The Young's modulus, elastic constant C44 and density of 13 crystals of space group P-3m1 follow. They were calculated with UPET, using PET-MAD-S 1.6. The mean atomic mass is not a calculated result. It follows from the formula.

```
crystal	Young's modulus (GPa)	C44 (GPa)	density (g/cm³)	mean atomic mass (u)
Ge2PbTe3	71.1	47	6.9	122.54
BaCd2Sb2	50.4	15	6.2	121.13
CaCd2Sb2	54.6	17	5.8	101.68
CuAuGe2	85.4	32	9.7	101.44
CaCd2As2	75.9	26	5.7	82.95
Cs2TiWCl6	35.1	21	4.4	71.02
GaTlAg2O4	71.5	7	8.2	69.23
Ti3Al2W3C4	295.6	150	8.9	66.43
CaCd2P2	87.1	31	4.8	65.37
WMo2S9	86.7	61	3.6	55.36
Zr2MoN3	233.1	164	7.7	53.40
Ti3Al2Mo3C4	262.7	133	5.9	44.45
NaLiNb2O4	229.0	65	5.7	34.97
```

- The elastic constant C44 ranges from 7 GPa for GaTlAg2O4 to 164 GPa for Zr2MoN3.
- As a rule, the elastic constant C44 is higher where the Young's modulus is higher. The rule is not strict.
- Compare GaTlAg2O4 and Cs2TiWCl6. The Young's modulus of GaTlAg2O4 is higher: 71.5 GPa against 35.1 GPa. But its elastic constant C44 is lower: 7 GPa against 21 GPa.
- For the 3 crystals that contain molybdenum, the elastic constant C44 averages 119 GPa. The remaining crystals average 41 GPa.
- The Young's modulus is almost equal for Zr2MoN3 (233.1 GPa) and NaLiNb2O4 (229.0 GPa). The elastic constant C44 is not: 164 GPa against 65 GPa.

Not every crystal here has been made. Calculations of this kind cannot tell which ones can be.